Using VASP and LDA, the density of states near the Fermi level and work function were calculated for 9 films that contain tellurium, as listed in the table below. Each crystal structure had first been relaxed with PBE, and these calculations build on that.

```
crystal           crystal structure                     film  DOS within 0.2 eV of the Fermi level (states/eV per atom)  work function (eV)
Ta4InTe4Se4(001)              F-43m                   16.8 Å                                                       0.47               4.900
Pd2TeSe(11-20)                P-6m2                    6.1 Å                                                       0.50               5.058
CoNiTe4(10-10)                P-3m1                   13.3 Å                                                       0.61               5.089
Sc3TeSe2(110)                     –  12 Å, Te at the surface                                                       0.61               3.815
MnFeTe2(10-10)                P-3m1                   14.4 Å                                                       0.84               4.885
Nb3Te4(0001)                 P6_3/m                    9.1 Å                                                       0.88               4.697
CoTe2(110)                     Pa-3                    6.7 Å                                                       0.90               4.955
MnCrTe2(11-20)                  R3m                    8.9 Å                                                       0.95               5.019
NiPdTeSe(11-20)                P3m1                    4.0 Å                                                       1.14               4.773
```

Looking at the work function, Sc3TeSe2(110) is at the low end of the table with 3.815 eV and CoNiTe4(10-10) at the high end with 5.089 eV. Knowing the density of states near the Fermi level of a crystal in this table tells you little about its work function.